**Calculated Debye temperature, elastic constant C33 and Young's modulus of crystals that contain carbon**

Here are the calculated Debye temperature, elastic constant C33 and Young's modulus of 10 crystals that contain carbon. Method: MACE-MPA-0, run in MACE.

| crystal | structure | elastic Debye temperature (K) | C33 (GPa) | Young's modulus (GPa) |
|---|---|---|---|---|
| Ta2Nb2VC5 | R3m | 655.54 | 526.7 | 487 |
| ZrHfCN | P3m1 | 526.81 | 488.8 | 339 |
| Si3GeC2 | I-4m2 | 585.96 | 226.0 | 171 |
| TaSi5C6 | P3m1 | 739.12 | 454.0 | 300 |
| Si2C | I-4m2 | 703.60 | 233.4 | 185 |
| TiTa2VC2 | P3m1 | 387.05 | 392.6 | 205 |
| Zr4HfCN4 | R3m | 607.74 | 428.8 | 374 |
| Zr2Ta3C5 | R-3m | 627.47 | 578.6 | 512 |
| HfAlWC | R3m | 354.22 | 329.8 | 201 |
| Si5Ge4C | R3m | 390.49 | 147.8 | 98 |

In Young's modulus, Si5Ge4C sits at the bottom with 98 GPa. Zr2Ta3C5 sits at the top with 512 GPa. Crystals with a higher Young's modulus mostly have a higher elastic constant C33 as well. Not all crystals follow this. Zr4HfCN4 has a higher Young's modulus than ZrHfCN, 374 GPa against 339 GPa. Its elastic constant C33, 428.8 GPa, is still lower than the 488.8 GPa of ZrHfCN. Crystals that contain zirconium (3 of them) average 408 GPa in Young's modulus, the rest 235 GPa.